### Results for crystals of space group R-3: effective hole mass, effective electron mass and minimum direct gap

For 7 crystals of space group R-3, the effective hole mass, effective electron mass and minimum direct gap were calculated with r2SCAN using VASP, and the results are gathered in the following table. The geometries were not relaxed anew here, but taken from an earlier relaxation with PBE. Unlike the other columns, the mean atomic mass is not calculated but simply follows from the formula of each crystal.

| crystal | hole mass (mₑ) | electron mass (mₑ) | minimum direct gap (eV) | mean atomic mass (u) |
|---|---|---|---|---|
| Li2TaSbO6 | 2.31 | 0.617 | 3.75 | 41.3 |
| Na2TaSbO6 | 2.60 | 0.451 | 3.39 | 44.5 |
| AlGaBi2O6 | 1.07 | 0.381 | 3.09 | 61.1 |
| La2HfPbO6 | 0.97 | 1.931 | 3.07 | 76.0 |
| SiSn3O8 | 2.89 | 0.188 | 1.67 | 42.7 |
| CaLi3MnN3 | 3.23 | 1.663 | 1.50 | 19.7 |
| CaLi3MnP3 | 1.09 | 1.170 | 0.65 | 26.1 |

Of all the crystals listed, CaLi3MnN3 shows the largest effective hole mass (3.23 mₑ), while the smallest effective hole mass belongs to La2HfPbO6 (0.97 mₑ). The effective hole mass and the mean atomic mass tend to run in opposite directions here: a larger effective hole mass usually goes together with a lower mean atomic mass. An exception can be seen in Na2TaSbO6 compared with CaLi3MnP3, since Na2TaSbO6 has a larger effective hole mass (2.60 mₑ as opposed to 1.09 mₑ) but a higher mean atomic mass (44.5 u as opposed to 26.1 u). A close match in effective hole mass does not guarantee a similar mean atomic mass: AlGaBi2O6 and CaLi3MnP3, with 1.07 mₑ and 1.09 mₑ, have a mean atomic mass of 61.1 u and 26.1 u respectively. These results say nothing about whether each crystal can be made in practice, and some of the structures considered are purely hypothetical.